### Maximum gap near the Fermi level and maximum atomic spin moment across point defects in crystals that contain bromine

The table lists maximum gap near the Fermi level and maximum atomic spin moment for 7 point defects in crystals that contain bromine, calculated with PBE0 in VASP. The crystal structures were relaxed beforehand with PBE.

```json
[
  {"crystal": "Li3BrCl2", "crystal structure": "P3m1", "defect": "12.5% Se", "max. gap near the Fermi level (eV)": 4.24, "max. spin moment of an atom (μB)": 0.519},
  {"crystal": "Cs2BrCl", "crystal structure": "R-3m", "defect": "Se-doped, cell of 28 atoms", "max. gap near the Fermi level (eV)": 2.63, "max. spin moment of an atom (μB)": 0.514},
  {"crystal": "K3BrCl2", "crystal structure": "P-6m2", "defect": "K vacancy (next to 3 Br and 3 Cl), cell of 23 atoms", "max. gap near the Fermi level (eV)": 5.65, "max. spin moment of an atom (μB)": 0.240},
  {"crystal": "Rb2PtBr6", "crystal structure": "Fm-3m", "defect": "Br interstitial, cell of 37 atoms", "max. gap near the Fermi level (eV)": 1.49, "max. spin moment of an atom (μB)": 0.341},
  {"crystal": "Na3BrO", "crystal structure": "Pm-3m", "defect": "25% S", "max. gap near the Fermi level (eV)": 2.82, "max. spin moment of an atom (μB)": 0.238},
  {"crystal": "Na4Br3Cl", "crystal structure": "Pm-3m", "defect": "16.7% Te", "max. gap near the Fermi level (eV)": 2.50, "max. spin moment of an atom (μB)": 0.462},
  {"crystal": "Cs2SnI3Br3", "crystal structure": "Fmm2", "defect": "Te-doped, cell of 36 atoms", "max. gap near the Fermi level (eV)": 1.81, "max. spin moment of an atom (μB)": 0.462}
]
```

The largest maximum gap near the Fermi level is found for the K vacancy in K3BrCl2 and the smallest maximum gap near the Fermi level for the Br interstitial in Rb2PtBr6, at 5.65 eV and 1.49 eV. The maximum atomic spin moment and the maximum gap near the Fermi level show no clear relation in this table. The 4 crystals that contain chlorine have a mean maximum gap near the Fermi level of 3.75 eV, the others one of 2.04 eV. The maximum atomic spin moment of the K vacancy in K3BrCl2 (0.240 μB) is close to that of Na3BrO with 25% S (0.238 μB), yet their maximum gap near the Fermi level differs clearly, 5.65 eV against 2.82 eV.